For 11 crystals of two elements, mean nearest-neighbour distance, Fermi velocity and density of states near the Fermi level were calculated with PBE+D3(BJ) using VASP. The results are given below.

\begin{tabular}{lrrr}
\hline
crystal & mean nearest-neighbour distance (Å) & mean Fermi velocity (×10⁵ m/s) & DOS within 0.2 eV of the Fermi level (states/eV per atom) \\
\hline
TiCl2 (CdI2 type) & 2.4615 & 2.803 & 0.66 \\
MgCu2 (P6/mmm) & 2.5137 & 10.282 & 0.34 \\
WP2 (I4/mmm) & 2.5800 & 6.844 & 0.55 \\
NbSe2 (CdI2 type) & 2.5965 & 5.167 & 0.55 \\
LuS (NiAs type) & 2.6918 & 4.648 & 0.58 \\
AuSe (rock salt) & 2.7100 & 10.863 & 0.47 \\
AlAu2 (I4/mmm) & 2.7167 & 11.722 & 0.23 \\
Ba2N (R-3m) & 2.7332 & 2.772 & 0.64 \\
AuSe (NiAs type) & 2.7595 & 5.348 & 0.65 \\
InSe (zinc blende) & 2.8163 & 4.791 & 0.59 \\
BiSe (NiAs type) & 3.0518 & 8.108 & 0.51 \\
\hline
\end{tabular}

The data show a tendency for Fermi velocity to decrease as density of states near the Fermi level increases: entries with a higher density of states near the Fermi level mostly have a lower Fermi velocity. The tendency does not hold for AuSe (NiAs type) compared with LuS. With density of states near the Fermi level values of 0.65 states/eV per atom and 0.58 states/eV per atom, their Fermi velocities are 5.348 ×10⁵ m/s and 4.648 ×10⁵ m/s, so the Fermi velocity of AuSe (NiAs type) is higher.